I calculated the maximum shift of a host atom, defect formation energy and outward shift of the neighbours of 9 point defects in crystals that contain titanium with SevenNet-0, using SevenNet 0.13.0, and the values are collected below.

<table>
<tr><th>crystal</th><th>crystal structure</th><th>defect</th><th>max. shift of a host atom (Å)</th><th>defect formation energy (eV)</th><th>mean outward shift of neighbours (Å)</th></tr>
<tr><td>TiAlRu2</td><td>Heusler</td><td>Ti-on-Ru antisite, cell of 32 atoms</td><td>0.1</td><td>0.673</td><td>0.097</td></tr>
<tr><td>TiNbH4</td><td>R-3m</td><td>Nb-on-Ti antisite, cell of 24 atoms</td><td>0.1</td><td>0.848</td><td>0.070</td></tr>
<tr><td>Hf3Ti3N4O6</td><td>Amm2</td><td>Hf-on-Ti antisite (next to 2 N and 4 O), cell of 48 atoms</td><td>0.1</td><td>-1.047</td><td>0.066</td></tr>
<tr><td>Sr2TiNbO6</td><td>Fm-3m</td><td>Sr vacancy, cell of 29 atoms</td><td>0.1</td><td>2.885</td><td>0.062</td></tr>
<tr><td>SrTiO3</td><td>cubic perovskite</td><td>Sr-on-Ti antisite, cell of 40 atoms</td><td>0.2</td><td>9.290</td><td>0.187</td></tr>
<tr><td>HfTiTe4</td><td>–</td><td>Ti vacancy, sheet, cell of 35 atoms</td><td>0.2</td><td>2.682</td><td>-0.028</td></tr>
<tr><td>TiSi2O6</td><td>C222</td><td>O vacancy (next to 2 Si), cell of 35 atoms</td><td>0.3</td><td>5.706</td><td>-0.333</td></tr>
<tr><td>LiTi2BiO6</td><td>Pmm2</td><td>O vacancy (next to 2 Li and 2 Ti), cell of 29 atoms</td><td>0.5</td><td>5.392</td><td>0.257</td></tr>
<tr><td>HfTiO4</td><td>P-42_1m</td><td>Hf vacancy, cell of 23 atoms</td><td>0.6</td><td>15.504</td><td>0.224</td></tr>
</table>

Broadly, the defect formation energy rises with the maximum shift of a host atom across the table, though not in every case. An exception to this tendency: the O vacancy in LiTi2BiO6 has a maximum shift of a host atom of 0.5 Å, above the 0.2 Å of the Sr-on-Ti antisite in SrTiO3, but its defect formation energy (5.392 eV) is lower than that of the Sr-on-Ti antisite in SrTiO3 (9.290 eV). The highest defect formation energy I found is that of the Hf vacancy in HfTiO4 (15.504 eV). The lowest defect formation energy is that of the Hf-on-Ti antisite in Hf3Ti3N4O6 (-1.047 eV). All defects are neutral. Their energies are for atoms exchanged with the pure elements.